Density and volume per atom across crystals that contain lead

Below you'll find 11 crystals that contain lead with their density and volume per atom. These are calculated values. The method was PBE+D3, run in CP2K. Mean atomic mass needs no calculation here. The formula alone gives it.

\begin{tabular}{lrrrr}
\hline
crystal & structure & density (g/cm³) & volume per atom (Å³) & mean atomic mass (u) \\
\hline
SrPbPI & Pmm2 & 4.24 & 44.3 & 113.2 \\
CsPbBr3 & cubic perovskite & 4.61 & 41.7 & 116.0 \\
SiPbP2 & P3m1 & 4.71 & 26.2 & 74.3 \\
Ca2SnPbF8 & P4mm & 4.77 & 16.2 & 46.5 \\
CsPbF3 & cubic perovskite & 5.68 & 23.2 & 79.4 \\
ZnPbAsP & P3m1 & 6.19 & 25.4 & 94.6 \\
MgGe2PbN4 & Cm & 6.25 & 14.4 & 54.1 \\
Sn3PbO8 & Immm & 7.23 & 13.2 & 57.6 \\
GePbC2 & P-4m2 & 8.39 & 15.0 & 76.0 \\
GeSnPb5C5 & Cm & 8.63 & 20.6 & 107.3 \\
PbO2 & rutile & 8.87 & 14.9 & 79.7 \\
\hline
\end{tabular}

SrPbPI has the largest volume per atom in the table, at 44.3 Å³. Sn3PbO8 has the smallest, at 13.2 Å³. Crystals with a higher density mostly have a smaller volume per atom. It is a tendency, not a strict rule. Compare GeSnPb5C5 with MgGe2PbN4. GeSnPb5C5 has the higher density of the two, 8.63 g/cm³ against 6.25 g/cm³. Its volume per atom is still larger, 20.6 Å³ against 14.4 Å³. Why is GeSnPb5C5 denser than MgGe2PbN4, although its atoms have more room? The mean atomic mass explains it fully. For GeSnPb5C5 it is 107.3 u, and for MgGe2PbN4 it is 54.1 u. Density is mean atomic mass over volume per atom, so the larger mass more than makes up for the larger volume.